A table of minimum direct gap and effective hole mass for crystals that contain tin

Using VASP 6.6.1 with r2SCAN, the minimum direct gap and effective hole mass of 12 crystals that contain tin were calculated, and they are listed in the following table. Before these calculations, the structures were relaxed with a different method, rev-vdW-DF2. The column for mean atomic mass follows from the formula of each crystal and does not depend on the calculations.

\begin{tabular}{lrrr}
\hline
crystal & mean atomic mass (u) & minimum direct gap (eV) & hole mass (mₑ) \\
\hline
MgGe2SnO4 (I4mm) & 44.03 & 1.690 & 0.9 \\
MgSn5O6 (P4mm) & 59.49 & 1.744 & 1.2 \\
SrSnO2 (P2\_1/m) & 59.58 & 2.073 & 3.1 \\
ZnSnS2 (R3m) & 62.05 & 1.483 & 0.7 \\
TiSn4Se2S8 (P3m1) & 62.48 & 0.388 & 0.6 \\
ZrSn4Se2S8 (P3m1) & 65.37 & 1.353 & 0.6 \\
GeSn4Se8S2 (P3m1) & 82.89 & 0.737 & 1.0 \\
SnPbO2 (Cm) & 89.48 & 1.813 & 1.5 \\
PbSnS2 (R3m) & 97.51 & 1.304 & 0.4 \\
Ca3SnI8 (P3m1) & 104.51 & 2.534 & 2.3 \\
Ge3SnI8 (P3m1) & 112.65 & 1.865 & 3.3 \\
SnBiSbTe4 (R3m) & 137.12 & 0.419 & 0.1 \\
\hline
\end{tabular}

Among these crystals, the minimum direct gap is largest for Ca3SnI8 (2.534 eV) and smallest for TiSn4Se2S8 (0.388 eV). The effective hole mass and the minimum direct gap tend to rise together: a larger effective hole mass usually goes with a larger minimum direct gap. The tendency does not hold for GeSn4Se8S2 and ZnSnS2. Although the effective hole mass of GeSn4Se8S2 is larger (1.0 mₑ against 0.7 mₑ), its minimum direct gap is smaller (0.737 eV against 1.483 eV). The 3 crystals that contain selenium have a mean minimum direct gap of 0.826 eV, while the others have one of 1.658 eV.

The results say nothing about whether each crystal can be made. Some of them have been described only on paper.